Collected here are 16 crystals that contain iron together with their formation energy and maximum atomic spin moment, as calculated in GPAW with PBEsol. Only the mean atomic mass is not a calculated result. It is obtained from the formula.

| crystal | mean atomic mass (u) | formation energy (eV/atom) | max. spin moment of an atom (μB) |
|---|---|---|---|
| GaIn2FeTe6 (P-6m2) | 112.1 | -0.0399 | 2.127 |
| TlFeCo2 (Heusler) | 94.5 | 0.3100 | 2.804 |
| Ti2MnAl2FePt2 (P-4m2) | 81.3 | -0.7210 | 1.194 |
| Fe2TeSe (P-6m2) | 79.6 | -0.0340 | 1.659 |
| FeCo2Ni4Pt (P-4m2) | 75.4 | -0.0449 | 2.669 |
| Fe6Si2GeSn3 (P-6m2) | 68.3 | -0.1353 | 1.396 |
| FeAg2SnS4 (Fmm2) | 64.8 | -0.2549 | 2.954 |
| LiFeSe2 (R-3m) | 55.2 | -0.5467 | 0.909 |
| FeHSe2 (Pnnm) | 53.7 | -0.1842 | 0.702 |
| AlFeCoNi (I4/mmm) | 50.1 | -0.3192 | 2.641 |
| Fe4C (Pm-3m) | 47.1 | 0.1138 | 3.000 |
| MnFeSb2O6 (R3) | 45.0 | -1.2948 | 3.441 |
| FeCoS2 (R-3m) | 44.7 | -0.1926 | 2.829 |
| SrCaNbFeO6 (F-43m) | 37.2 | -2.5780 | 0.926 |
| MnCr4FeB4 (P4/m) | 36.2 | -0.4769 | 1.463 |
| VMn2FeO6 (P4/mmm) | 31.3 | -1.2952 | 4.419 |

- The largest maximum atomic spin moment belongs to VMn2FeO6 (4.419 μB) and the smallest to FeHSe2 (0.702 μB).
- Sorting the crystals by maximum atomic spin moment leaves their mean atomic mass without any recognisable pattern.
- The 3 crystals that contain selenium have a mean maximum atomic spin moment of 1.090 μB, against 2.451 μB for the others.
- The comparison of TlFeCo2 with FeCoS2 shows that a similar maximum atomic spin moment (2.804 μB and 2.829 μB) does not imply a similar mean atomic mass (94.5 u and 44.7 u).